Calculated volume per atom and density for crystals that contain aluminium

The table lists the volume per atom and density of 17 crystals that contain aluminium, calculated with r2SCAN in VASP 6.6.1. The mean atomic mass needs no calculation, since it follows from each formula.

| crystal | volume per atom (Å³) | density (g/cm³) | mean atomic mass (u) |
|---|---|---|---|
| AlBN2 (R-3m) | 6.783 | 4.027 | 16.45 |
| AlCo2O4 (Imma) | 9.687 | 5.114 | 29.83 |
| TaAlO4 (I4_1md) | 10.327 | 7.287 | 45.32 |
| Al3B3AsN5 (Amm2) | 11.480 | 3.114 | 21.53 |
| Al3CoNiRu (P3m1) | 12.099 | 6.854 | 49.94 |
| Sc3AlN4 (Imm2) | 12.597 | 3.590 | 27.23 |
| TiAl2Ru3 (P4/mmm) | 13.683 | 8.193 | 67.51 |
| LuMn4Al8 (I4/mmm) | 14.143 | 5.515 | 46.97 |
| Hf5NbAl2C4 (P3m1) | 14.853 | 10.130 | 90.61 |
| AlPtMo6 (Pm-3) | 15.362 | 10.779 | 99.72 |
| Ti3TaAl8 (Imm2) | 15.729 | 4.754 | 45.03 |
| Al4CuRu (P4/mmm) | 16.448 | 4.586 | 45.42 |
| TaAlS4 (I4_1md) | 19.831 | 4.692 | 56.03 |
| AlIn2BAs4 (Pmm2) | 22.902 | 5.140 | 70.89 |
| CaAlIn (P-4m2) | 23.986 | 4.197 | 60.63 |
| Y2Sc2AlInSb6 (P2/m) | 27.430 | 5.751 | 95.01 |
| AlGaIn4Bi4P2 (C222) | 31.776 | 6.331 | 121.15 |

AlGaIn4Bi4P2 has the largest volume per atom in the table (31.776 Å³), and AlBN2 has the smallest volume per atom (6.783 Å³). Mean atomic mass and volume per atom mostly change together, with higher mean atomic masses going along with larger volumes per atom. TiAl2Ru3 and Al4CuRu go against this. TiAl2Ru3 has the higher mean atomic mass (67.51 u against 45.42 u), yet its volume per atom, 13.683 Å³, is smaller than that of Al4CuRu, 16.448 Å³. The mean volume per atom is 26.523 Å³ among the 4 crystals that contain indium and 13.309 Å³ among the others.

These results do not establish that all of the crystals can be synthesized, and some exist only as calculated structures.